### Point defects in crystals that contain silicon: maximum gap near the Fermi level and outward shift of the neighbours

Each row holds one of 9 point defects in crystals that contain silicon, together with its maximum gap near the Fermi level and outward shift of the neighbours. The values come from r2SCAN calculations run in VASP 6.6.1.

\begin{tabular}{lrrrr}
\hline
crystal & crystal structure & defect & max. gap near the Fermi level (eV) & mean outward shift of neighbours (Å) \\
\hline
MgSiO3 & R3c & Si-on-Mg antisite, cell of 40 atoms & 3.5 & 0.06 \\
BaTiSi3O9 & P-6c2 & Ti-on-Si antisite, cell of 28 atoms & 3.7 & 0.17 \\
Si5Ge3 & Cmm2 & Si-on-Ge antisite (next to 1 Ge and 3 Si), cell of 32 atoms & 0.6 & -0.04 \\
SiO2 & C2 & O vacancy (site 7 of 8), cell of 23 atoms & 5.6 & -0.21 \\
TiSiC2 & P3m1 & Ti-on-Si antisite (site 1 of 2), cell of 32 atoms & 1.3 & 0.10 \\
Si8Ge7C & C2 & Si vacancy (site 3 of 4), cell of 31 atoms & 0.2 & 0.48 \\
Si5SnC6 & Cm & C-on-Si antisite (site 5 of 5), cell of 24 atoms & 1.0 & -0.18 \\
Si4Ge3 & Cm & Ge-on-Si antisite (site 4 of 8), cell of 28 atoms & 0.7 & 0.04 \\
SiGe & wurtzite & Si-on-Ge antisite, cell of 36 atoms & 0.7 & -0.03 \\
\hline
\end{tabular}

No clear connection between maximum gap near the Fermi level and outward shift of the neighbours can be seen in these data. For the crystals that contain oxygen, 3 in number, the mean maximum gap near the Fermi level is 4.3 eV. The rest come to 0.8 eV. The largest maximum gap near the Fermi level in the table belongs to the O vacancy in SiO2, at 5.6 eV, and the smallest to the Si vacancy in Si8Ge7C, at 0.2 eV.